Here you find 6 crystals of space group P4mm with their lattice parameter c and volume per atom, all calculated with MS0 using VASP.

```json
[
  {"crystal": "NaNbO3", "c (Å)": 4.13, "volume per atom (Å³)": 12.5},
  {"crystal": "LiNbO3", "c (Å)": 4.17, "volume per atom (Å³)": 12.6},
  {"crystal": "SrTaNO2", "c (Å)": 4.36, "volume per atom (Å³)": 13.7},
  {"crystal": "BaTaNO2", "c (Å)": 4.42, "volume per atom (Å³)": 14.4},
  {"crystal": "CaTaNO2", "c (Å)": 4.64, "volume per atom (Å³)": 13.6},
  {"crystal": "RbNbO3", "c (Å)": 5.68, "volume per atom (Å³)": 16.6}
]
```

As a rule, where the lattice parameter c is larger, the volume per atom is larger too. There are exceptions, such as CaTaNO2 and SrTaNO2: CaTaNO2 has the larger lattice parameter c (4.64 Å against 4.36 Å), yet its volume per atom is smaller (13.6 Å³ against 13.7 Å³). No crystal in the table has a volume per atom above that of RbNbO3 (16.6 Å³) or below that of NaNbO3 (12.5 Å³).